The table lists the calculated minimum direct gaps of 15 crystals of space group P3m1, obtained with HSE06@PBE in GPAW. Before the calculations, each structure was relaxed with PBE. The column of mean atomic mass comes from the formula, not from the calculations.

| crystal | mean atomic mass (u) | minimum direct gap (eV) |
|---|---|---|
| BaSrCaMgSi2O8 | 33.8 | 6.475 |
| Al7GaN8 | 23.2 | 4.696 |
| LiAlO2 | 16.5 | 3.705 |
| MgZn7S8 | 46.2 | 3.321 |
| CaZnO2 | 34.4 | 3.154 |
| Cs3BiSbBr9 | 103.5 | 2.967 |
| Al6As5P | 47.3 | 2.393 |
| MgSn5O6 | 59.5 | 2.207 |
| Mg3HgS4 | 50.2 | 2.205 |
| AlGa4InN6 | 42.1 | 2.024 |
| Ga6AsP5 | 54.0 | 1.669 |
| Al6SbAs5 | 54.9 | 1.330 |
| ZrZnSeC | 61.9 | 1.272 |
| Ga5In3N8 | 50.3 | 1.197 |
| Zn3Cd3Te4Se2 | 100.1 | 0.857 |

In general, the minimum direct gap is smaller for crystals whose mean atomic mass is higher. Cs3BiSbBr9 runs against this tendency: its mean atomic mass is higher than that of Ga5In3N8 (103.5 u vs. 50.3 u), but its minimum direct gap is larger (2.967 eV vs. 1.197 eV). The 4 crystals that contain oxygen have a mean minimum direct gap of 3.885 eV, the others one of 2.176 eV. The mean atomic mass of BaSrCaMgSi2O8 (33.8 u) is close to that of CaZnO2 (34.4 u), whereas their minimum direct gap differs clearly, at 6.475 eV and 3.154 eV.